# Mean nearest-neighbour distance and formation energy of crystals that contain bismuth

For 15 crystals that contain bismuth, the mean nearest-neighbour distance and formation energy were calculated with PBE in Quantum ESPRESSO 7.5, and the table gathers the results. One column stands apart: the mean atomic mass follows from the composition, not from the calculations.

```
crystal,structure,mean nearest-neighbour distance (Å),mean atomic mass (u),formation energy (eV/atom)
Ba2InBi,Amm2,3.429,149.62,-0.6898
TaBiO4,Cmmm,2.056,75.65,-2.0762
Cd3BiP,Cmme,2.749,115.44,0.1082
LaAl2BiO6,P4_2/mcm,2.039,49.78,-2.6427
AlInBiP,Pmm2,2.579,95.44,-0.0925
KZr2BiO6,Pmm2,2.154,52.65,-2.6024
GaTlBi2,P4/mmm,3.416,173.02,0.0660
Bi7As3,Cm,2.873,168.76,0.0441
SnBi4,I4/mmm,3.370,190.93,0.1207
Ti3Bi4O12,C2/m,1.998,61.66,-2.0717
PdBi,R-3m,2.908,157.70,-0.1396
InBi,zinc blende,2.969,161.90,0.0060
Y2NbBiO7,Imma,2.124,53.79,-2.7536
BiS2,C2/m,2.444,91.03,-0.2757
RbBiP2Se6,P2_1,2.404,83.02,-0.4160
```

The largest mean nearest-neighbour distance in the table belongs to Ba2InBi, at 3.429 Å, and the smallest mean nearest-neighbour distance to Ti3Bi4O12, at 1.998 Å. Where the mean nearest-neighbour distance is larger, the mean atomic mass is usually higher too. Ba2InBi and Bi7As3 do not fit the pattern. The mean nearest-neighbour distance of Ba2InBi, 3.429 Å, is larger than that of Bi7As3, 2.873 Å, but its mean atomic mass is lower: 149.62 u versus 168.76 u.